### Table of density, minimum optical phonon frequency, maximum zone-centre phonon frequency without LO shift and lattice thermal conductivity at 300 K, crystals of four elements

All values below are calculated results, not measurements: density, minimum optical phonon frequency, maximum zone-centre phonon frequency without LO shift and lattice thermal conductivity at 300 K of 9 crystals of four elements, obtained with PBEsol using VASP.

| crystal | density (g/cm³) | min. optical phonon at Γ (cm⁻¹) | max. phonon at Γ, no LO shift (cm⁻¹) | lattice thermal conductivity at 300 K (W/(m K)) |
|---|---|---|---|---|
| ZnGaNO (Pmc2_1) | 5.882 | 105.7 | 671.79 | 37.5 |
| ZnAlNO (Pmc2_1) | 4.594 | 102.0 | 770.41 | 25.0 |
| ZnInNO (Pmc2_1) | 6.330 | 70.0 | 595.48 | 18.5 |
| In2CuAsTe2 (I-4m2) | 5.910 | 41.6 | 207.32 | 9.1 |
| GaIn5SbP5 (Pmm2) | 4.931 | 34.3 | 326.82 | 11.4 |
| Zn2GaIn3O8 (R-3m) | 6.566 | 78.2 | 603.24 | 14.0 |
| SiGeSn2O8 (Cmmm) | 6.226 | 120.5 | 800.91 | 25.5 |
| Al2GaInN4 (I-4) | 5.186 | 175.2 | 707.59 | 58.8 |
| Al2InAs2P (P3m1) | 4.087 | 47.1 | 413.40 | 17.3 |

Lattice thermal conductivity at 300 K tends to follow minimum optical phonon frequency: the entries with a higher minimum optical phonon frequency mostly show a higher lattice thermal conductivity at 300 K. Compare In2CuAsTe2 with GaIn5SbP5: minimum optical phonon frequency 41.6 cm⁻¹ against 34.3 cm⁻¹, so In2CuAsTe2 has the higher minimum optical phonon frequency. Its lattice thermal conductivity at 300 K, 9.1 W/(m K), is still lower than the 11.4 W/(m K) of GaIn5SbP5. For the 4 entries that contain nitrogen, the average lattice thermal conductivity at 300 K comes to 35.0 W/(m K), and for the remainder to 15.5 W/(m K). For ZnAlNO 25.0 W/(m K), ZnGaNO 37.5 W/(m K), ZnInNO 18.5 W/(m K), where one element moves down its group, lattice thermal conductivity at 300 K changes direction along the way. The lattice thermal conductivity at 300 K of Al2GaInN4 is the highest in the set (58.8 W/(m K)), and that of In2CuAsTe2 is the lowest (9.1 W/(m K)).